### Density, static permittivity and electronic permittivity across crystals of space group C2/c

This page collects 9 crystals of space group C2/c together with their density, static permittivity and electronic permittivity, which we calculated with PBEsol using Quantum ESPRESSO.

```
crystal,density (g/cm³),static relative permittivity,electronic relative permittivity
SiO2,2.201,4,2.25
Si2SnO6,4.098,7,3.12
SrC2S2N2,2.612,7,3.58
Na3BS3,2.051,13,3.81
Li2ZrO3,4.237,29,4.20
BaS2,3.922,10,5.54
BiSbO4,8.364,23,5.71
KSbS2,3.294,15,6.00
Cd2P3I,5.267,19,11.15
```

The static permittivity and the density broadly move together here, with a higher static permittivity typically paired with a higher density. Na3BS3 and Si2SnO6 break the pattern: Na3BS3 has the higher static permittivity of the two (13 versus 7), and still its density (2.051 g/cm³) is lower than that of Si2SnO6 (4.098 g/cm³). Taken as a group, the 4 crystals that contain sulfur have a mean density of 2.970 g/cm³, the others one of 4.833 g/cm³.